Crystals of space group P-3m1, calculated volume per atom, bulk modulus and Young's modulus

This page collects calculated volume per atom, bulk modulus and Young's modulus for 7 crystals of space group P-3m1. The calculations used MACE-MPA-0 in MACE.

| crystal | volume per atom (Å³) | bulk modulus (GPa) | Young's modulus (GPa) |
|---|---|---|---|
| HfTaMoC3 | 11.30 | 330.37 | 483.43 |
| Al2FeCo3 | 11.67 | 191.76 | 256.18 |
| TiAl2W3C2 | 13.29 | 212.91 | 280.38 |
| Ba2SrSn3O9 | 14.39 | 134.57 | 206.79 |
| LiMg2Ag3 | 17.88 | 47.83 | 47.85 |
| CdPb2Se3 | 27.77 | 48.12 | 48.32 |
| Cs2CoNiCl6 | 28.41 | 15.62 | 18.33 |

Ranking by Young's modulus gives the same list as ranking by bulk modulus, with no exceptions. The highest Young's modulus in the table belongs to HfTaMoC3, at 483.43 GPa. The lowest belongs to Cs2CoNiCl6, at 18.33 GPa.